## Effective electron mass and band gap of crystals that contain caesium

The table below lists the effective electron mass and band gap of 7 crystals that contain caesium, all calculated with PBE+D3(BJ) in PySCF. A prior relaxation with PBEsol fixes the crystal structures used here.

```
crystal     structure  electron mass (mₑ)  band gap (eV)
Cs4Hg2TeS3         Pm                0.52            1.8
Cs2HgTeS       Pmc2_1                0.49            1.7
Cs4Hg2Te3S         Pm                0.42            1.8
Cs2IBr           Pmmm                0.29            3.8
Cs2IBr         P4/mmm                0.29            4.1
CsKPb2Br6        Amm2                0.27            2.1
CsPbIBr2         Imma                0.23            1.4
```

This set of crystals reveals no clear connection between the effective electron mass and the band gap.